# Point defects in crystals that contain silicon: change in volume per atom, distance to the site's neighbours and maximum gap near the Fermi level

This table contains calculated values of change in volume per atom, distance to the site's neighbours and maximum gap near the Fermi level for 9 point defects in crystals that contain silicon. All calculations were done in VASP 6.6.1 using PBE.

```
crystal	crystal structure	defect	change in volume (%)	mean distance to neighbours (Å)	max. gap near the Fermi level (eV)
SiO2	P4_2/mnm	Ag-doped, cell of 24 atoms	6.11	2.0085	3.328
Si2GeN4	Pm	Sn-doped, cell of 28 atoms	4.18	2.0004	2.928
TiSi2O6	C2	4.17% P	3.12	2.3183	1.338
MgSiO3	Imm2	25% Al	2.71	1.9008	4.410
BaSi6N8	Imm2	S-doped, cell of 30 atoms	2.63	2.1215	2.884
SiGeO4	P2_1/c	Al-doped, cell of 36 atoms	1.29	1.8978	2.696
SiC	P6_3mc	B-doped, −1% biaxial strain in the (0001) plane, cell of 32 atoms	0.90	1.9400	1.428
SiGe3O8	C2/m	11.1% Ga	0.81	1.9714	1.999
SiGe	Imm2	10% As	0.23	2.5211	0.360
```

For most crystals in the table, a larger maximum gap near the Fermi level corresponds to a larger change in volume per atom. One exception is Al-doped SiGeO4. Its maximum gap near the Fermi level is larger than that of TiSi2O6 with 4.17% P (2.696 eV against 1.338 eV), but its change in volume per atom, 1.29 %, is smaller than that of TiSi2O6 with 4.17% P, 3.12 %. Of all crystals in the table, MgSiO3 with 25% Al has the largest maximum gap near the Fermi level, at 4.410 eV. SiGe with 10% As has the smallest, at 0.360 eV.